We calculated the distance to the site's neighbours and change in volume per atom of 14 copper-doped crystals with PET-OMat-S. The runs were done in UPET. The table below collects the results.

| crystal | crystal structure | defect | mean distance to neighbours (Å) | change in volume (%) |
|---|---|---|---|---|
| ZnGeH6 | R-3 | Cu-doped, cell of 32 atoms | 1.707 | −2.5 |
| MgScB4 | Pmmm | Cu-doped, cell of 24 atoms | 2.502 | −1.6 |
| MgHgS2 | Cm | Cu-doped, cell of 32 atoms | 2.325 | −1.5 |
| In2CoAu2 | P3m1 | Cu-doped, cell of 30 atoms | 2.836 | −1.3 |
| CoPdSi4 | P4/mmm | Cu-doped, cell of 24 atoms | 2.456 | −1.2 |
| ZrHfO4 | P2_1 | Cu-doped, cell of 24 atoms | 2.167 | −1.0 |
| Ti2PdPt9 | P4/mmm | Cu-doped, cell of 24 atoms | 2.741 | −0.8 |
| Co3IrSi4 | R3 | Cu-doped, cell of 32 atoms | 2.576 | −0.7 |
| IrRu5 | R32 | Cu-doped, cell of 24 atoms | 2.691 | −0.6 |
| KMn2As2 | I4/mmm | Cu-doped, cell of 25 atoms | 2.454 | −0.6 |
| Mg3Zn5O8 | Pm | Cu-doped, cell of 32 atoms | 2.016 | −0.1 |
| FeNi3 | Cu3Au type | Cu-doped, cell of 32 atoms | 2.513 | 0.3 |
| MgF2 | P4_2/mnm | Cu-doped, −2.4% biaxial strain in the (001) plane, cell of 24 atoms | 2.046 | 1.2 |
| CoNi3Si8 | Pmmm | Cu-doped, cell of 24 atoms | 2.398 | 1.5 |

The table gives no clear link between the change in volume per atom and the distance to the site's neighbours. The change in volume per atom spans from −2.5 % for Cu-doped ZnGeH6 to 1.5 % for Cu-doped CoNi3Si8.